The table below lists the density of states near the Fermi level, work function, surface energy and mean nearest-neighbour distance of 8 films with (0001) faces, calculated with PBE in GPAW.

| crystal | crystal structure | film | DOS within 0.2 eV of the Fermi level (states/eV per atom) | work function (eV) | surface energy (J/m²) | mean nearest-neighbour distance (Å) |
|---|---|---|---|---|---|---|
| Zn(0001) | hcp | 9.8 Å | 0.21 | 4.09 | 0.3 | 2.6563 |
| Al3Pt2(0001) | P-3m1 | 5.2 Å | 0.32 | 4.41 | 1.4 | 2.5687 |
| LiAg2(0001) | P-3m1 | 6.8 Å | 0.32 | 4.19 | 0.6 | 2.7369 |
| Li(0001) | hcp | 7.6 Å | 0.53 | 3.41 | 0.5 | 2.9863 |
| Co(0001) | P6_3/mmc | 6.1 Å | 1.19 | 4.97 | 2.2 | 2.4537 |
| Ru(0001) | hcp | 10.7 Å | 1.19 | 4.92 | 2.6 | 2.6104 |
| Ir(0001) | hcp | 6.7 Å | 1.63 | 5.67 | 2.2 | 2.7036 |
| Rh(0001) | hcp | 6.6 Å | 2.21 | 5.24 | 2.0 | 2.6821 |

As a rule, where the work function was larger, the density of states near the Fermi level was higher too. The trend did not hold for Al3Pt2(0001) compared with Li(0001). Although Al3Pt2(0001) had the larger work function (4.41 eV versus 3.41 eV), its density of states near the Fermi level (0.32 states/eV per atom) was lower than that of Li(0001) (0.53 states/eV per atom). The upper end of the work function range was 5.67 eV, for Ir(0001). The lower end was 3.41 eV, for Li(0001).